Computed density, formation energy and lattice parameter a across crystals of the Cu3Au type

The table lists the density, formation energy and lattice parameter a of 11 crystals of the Cu3Au type, calculated with MACE-MPA-0 in MACE. Unlike the other columns, the mean atomic mass was not calculated but taken from the formula.

| crystal | mean atomic mass (u) | density (g/cm³) | formation energy (eV/atom) | a (Å) |
|---|---|---|---|---|
| Ir3Pb | 195.96 | 19.6 | 0.432 | 4.05 |
| Cr3Ge | 57.15 | 7.7 | 0.144 | 3.67 |
| AlIn3 | 92.86 | 6.3 | 0.116 | 4.62 |
| CdPb3 | 183.50 | 10.3 | 0.033 | 4.91 |
| NbFe3 | 65.11 | 8.6 | 0.033 | 3.69 |
| VMn3 | 53.94 | 7.8 | -0.033 | 3.58 |
| Ti3Hg | 86.05 | 8.2 | -0.037 | 4.12 |
| LiAl3 | 21.97 | 2.2 | -0.087 | 4.03 |
| Li3Si | 12.23 | 1.3 | -0.095 | 3.92 |
| Cd3Pd | 110.91 | 9.5 | -0.226 | 4.26 |
| CaBi3 | 166.75 | 8.8 | -0.404 | 5.01 |

CaBi3 shows the largest lattice parameter a, 5.01 Å. At the other end, VMn3 has the smallest lattice parameter a, 3.58 Å. In most cases, the crystals with the higher mean atomic mass also have the larger lattice parameter a. A departure from this pattern appears for Ir3Pb and AlIn3. The mean atomic mass is higher for Ir3Pb (195.96 u) than for AlIn3 (92.86 u), yet the lattice parameter a is smaller for Ir3Pb (4.05 Å) than for AlIn3 (4.62 Å). Cr3Ge and LiAl3 likewise run against the tendency. With 57.15 u, Cr3Ge has a higher mean atomic mass than LiAl3, which has 21.97 u. Nevertheless, the lattice parameter a of Cr3Ge is smaller: 3.67 Å versus 4.03 Å.